The table below lists the mean nearest-neighbour distance and density of 12 crystals of space group P4/mmm, calculated with PET-MAD-S 1.6 in UPET 0.3.1. The column for mean atomic mass follows from each formula and is not an output of the calculations.

| crystal | mean nearest-neighbour distance (Å) | density (g/cm³) | mean atomic mass (u) |
|---|---|---|---|
| Sr2ZrTiO6 | 2.14 | 5.2 | 41 |
| InAg2Sn | 3.09 | 8.9 | 112 |
| InAg6Sn | 2.97 | 9.8 | 110 |
| LiAg | 2.73 | 6.1 | 57 |
| AgSn | 3.11 | 8.7 | 113 |
| Sr2TiSnO6 | 2.13 | 5.7 | 44 |
| Cs2AgSbI6 | 3.19 | 4.7 | 126 |
| Ba2NbInO6 | 2.18 | 6.7 | 58 |
| CuW | 2.61 | 14.9 | 124 |
| HfTiPb2O6 | 2.14 | 9.3 | 74 |
| Al2Cu | 2.49 | 4.1 | 39 |
| Zn3CdTe2S2 | 2.65 | 6.1 | 78 |

As a general tendency, a higher mean atomic mass goes with a larger mean nearest-neighbour distance in this table. Compare CuW with InAg6Sn. The mean atomic mass of CuW is higher (124 u against 110 u), yet its mean nearest-neighbour distance (2.61 Å) is smaller than that of InAg6Sn (2.97 Å). Similar mean atomic mass does not guarantee similar mean nearest-neighbour distance: LiAg (57 u, 2.73 Å) and Ba2NbInO6 (58 u, 2.18 Å) are a case in point.